We calculated the minimum direct gap, density and volume per atom of 15 crystals that contain germanium with revPBE+D3(BJ) in CP2K 2026.2 and list the results below. The column of mean atomic mass is fixed by the composition and does not depend on the calculations.

| crystal | structure | minimum direct gap (eV) | density (g/cm³) | mean atomic mass (u) | volume per atom (Å³) |
|---|---|---|---|---|---|
| GeC | zinc blende | 4.186 | 5.94 | 42.32 | 11.8 |
| SiGeO4 | P6_3mc | 4.050 | 2.39 | 27.45 | 19.1 |
| GeO2 | I-42d | 4.025 | 3.74 | 34.88 | 15.5 |
| MgGeO3 | R-3 | 3.821 | 4.83 | 28.99 | 10.0 |
| SiGeO4 | P321 | 3.817 | 2.77 | 27.45 | 16.5 |
| Mg2GeSnO6 | R3 | 3.127 | 5.19 | 33.59 | 10.7 |
| Ge2N2O | Cmc2_1 | 3.044 | 4.59 | 37.85 | 13.7 |
| Ge3N4 | Fd-3m | 2.158 | 6.49 | 39.13 | 10.0 |
| Si2GeSnO8 | Pmmm | 2.056 | 5.53 | 31.29 | 9.4 |
| In2Ge2O7 | C2/m | 1.833 | 5.51 | 44.26 | 13.3 |
| Ge2CO2 | I-4m2 | 1.492 | 5.24 | 37.85 | 12.0 |
| ZnGeP2 | I-42d | 1.424 | 4.27 | 49.99 | 19.4 |
| In2Ge2O7 | Fd-3m | 1.259 | 6.78 | 44.26 | 10.8 |
| Zn2GeP2Cl2 | C2 | 0.467 | 3.69 | 48.03 | 21.6 |
| Rb2GeSnIBr5 | Pmmm | 0.206 | 3.95 | 88.87 | 37.4 |

The lowest density, 2.39 g/cm³, belongs to SiGeO4 (P6_3mc), and the highest, 6.78 g/cm³, to In2Ge2O7 (Fd-3m). The density broadly decreases as the volume per atom increases across the table. Compared with MgGeO3, GeC has a larger volume per atom (11.8 Å³ against 10.0 Å³) but a higher density (5.94 g/cm³ against 4.83 g/cm³), contrary to the trend. Although the atoms of GeC take up more room than those of MgGeO3, GeC is the denser crystal. Density is mean atomic mass over volume per atom, and the mean atomic mass of GeC, 42.32 u, exceeds that of MgGeO3, 28.99 u, enough to outweigh the larger volume. SiGeO4 (P6_3mc) and ZnGeP2 have nearly the same volume per atom, 19.1 Å³ and 19.4 Å³, but clearly different values of density, 2.39 g/cm³ and 4.27 g/cm³. Splitting the table into the 3 crystals that contain silicon and the rest gives a mean density of 3.56 g/cm³ for the first group and 5.02 g/cm³ for the second.